Crystals of space group Pm that contain silicon: densities

For 16 crystals of space group Pm that contain silicon, the following table gives the densities as calculated with PBEsol in VASP. The mean atomic mass is given by the formula and is not a calculated result.

```
crystal       mean atomic mass (u)  density (g/cm³)
NiPt4W2Si5                   112.3             12.9
HfPt7Si8                     110.5             12.0
ZrPt7Si8                     105.1             11.4
TiPt7Si8                     102.4             11.4
NiPdIr2Si3Ge                  88.3             10.4
TiPtSiGe                      85.9              9.1
NiIrSi2                       76.8              9.7
Ni2PdPtSi3Ge                  72.0              8.8
NiPdSiGe                      66.5              8.0
Zr2TiWSi4                     65.8              7.0
CoNi2AuSi4                    60.7              7.9
HfSiC2                        57.6              8.3
ZrHfTi2Si8                    49.2              5.4
SiGeSn4N8                     49.1              5.5
HfTi7Si8                      46.1              5.2
TaSi3C4                       39.2              4.2
```

NiPt4W2Si5 has the highest density in the table, 12.9 g/cm³, and TaSi3C4 has the lowest, 4.2 g/cm³. In most cases, a crystal with a higher mean atomic mass also has a higher density. Compared with HfSiC2, Zr2TiWSi4 has a higher mean atomic mass, 65.8 u against 57.6 u, but a density that is lower, 7.0 g/cm³ against 8.3 g/cm³. Heavier atoms alone would make Zr2TiWSi4 denser than HfSiC2. The larger room they take up, 15.682 Å³ per atom compared with 11.517 Å³, reverses this and makes Zr2TiWSi4 the less dense of the two. The mean density is 10.9 g/cm³ among the 6 crystals that contain platinum and 7.2 g/cm³ among the others.